**Calculated density of states near the Fermi level and work function for films with (10-10) faces that contain carbon**

In the following table, 17 films with (10-10) faces that contain carbon are compared by their density of states near the Fermi level and work function. These values come from calculations with r2SCAN in the unnamed code.

| crystal | crystal structure | film | DOS within 0.2 eV of the Fermi level (states/eV per atom) | work function (eV) |
|---|---|---|---|---|
| Zr2AlC(10-10) | P6_3/mmc | 5.7 Å | 0.86 | 4.1 |
| Ti2GaC(10-10) | P6_3/mmc | 5.3 Å | 0.83 | 4.4 |
| V2AlC(10-10) | P6_3/mmc | 10.0 Å | 0.70 | 3.9 |
| Mo2C(10-10) | P-31m | 18.0 Å | 0.70 | 4.4 |
| YTaC2(10-10) | R-3m | 3.8 Å | 0.67 | 3.4 |
| Ti2CN(10-10) | R-3m | 5.2 Å | 0.57 | 4.0 |
| Ta2C(10-10) | CdI2 type | 10.7 Å | 0.56 | 3.7 |
| TaVC2(10-10) | R-3m | 3.5 Å | 0.53 | 3.9 |
| Nb2AlC(10-10) | P6_3/mmc | 10.7 Å | 0.53 | 4.1 |
| Ti3Mo3C2N4(10-10) | – | 7 Å, C at the surface | 0.45 | 4.4 |
| ZrTa2C3(10-10) | P-3m1 | 5.5 Å | 0.44 | 4.6 |
| Re2C(10-10) | P6_3/mmc | 9.9 Å | 0.43 | 5.1 |
| NbC(10-10) | NiAs type | 5.4 Å | 0.41 | 3.8 |
| Ti3CN2(10-10) | P-3m1 | 7.9 Å | 0.39 | 4.0 |
| LiC6(10-10) | P6/mmm | 7.5 Å | 0.28 | 5.7 |
| NbSiC2(10-10) | P6_3mc | 11.0 Å | 0.26 | 3.9 |
| Ta2NbC3(10-10) | P-3m1 | 13.7 Å | 0.26 | 4.2 |

For the crystals that contain aluminium, 3 in total, the mean density of states near the Fermi level is 0.70 states/eV per atom. For the rest it is 0.48 states/eV per atom. Knowing the work function of a crystal here does not say much about its density of states near the Fermi level.